### Computed maximum shift of a host atom and outward shift of the neighbours for carbon vacancies

The table lists maximum shift of a host atom and outward shift of the neighbours for 6 carbon vacancies. We compute all values with PET-OMat-S in UPET 0.3.1.

| crystal | crystal structure | defect | max. shift of a host atom (Å) | mean outward shift of neighbours (Å) |
|---|---|---|---|---|
| C | P6_3/mmc | C vacancy, cell of 47 atoms | 0.1 | 0.123 |
| TiWSi3C5 | P3m1 | C vacancy (next to 1 Si and 3 Ti), cell of 39 atoms | 0.1 | −0.079 |
| MnCO3 | R-3c | C vacancy, cell of 39 atoms | 0.4 | 0.323 |
| Si5PbC6 | P3m1 | C vacancy (site 3 of 6), cell of 35 atoms | 0.2 | 0.034 |
| ScAl3C3 | P6_3/mmc | C vacancy (5-fold site), cell of 41 atoms | 0.1 | −0.036 |
| GeC | wurtzite | C vacancy, cell of 47 atoms | 0.1 | 0.013 |

The outward shift of the neighbours is largest for the C vacancy in MnCO3 (0.323 Å) and smallest for the C vacancy in TiWSi3C5 (−0.079 Å). The maximum shift of a host atom and the outward shift of the neighbours tend to rise together here: a larger maximum shift of a host atom usually comes with a larger outward shift of the neighbours. Compare the C vacancy in Si5PbC6 with the C vacancy in C: the maximum shift of a host atom of the C vacancy in Si5PbC6 is larger (0.2 Å against 0.1 Å), and still its outward shift of the neighbours is smaller, at 0.034 Å against 0.123 Å.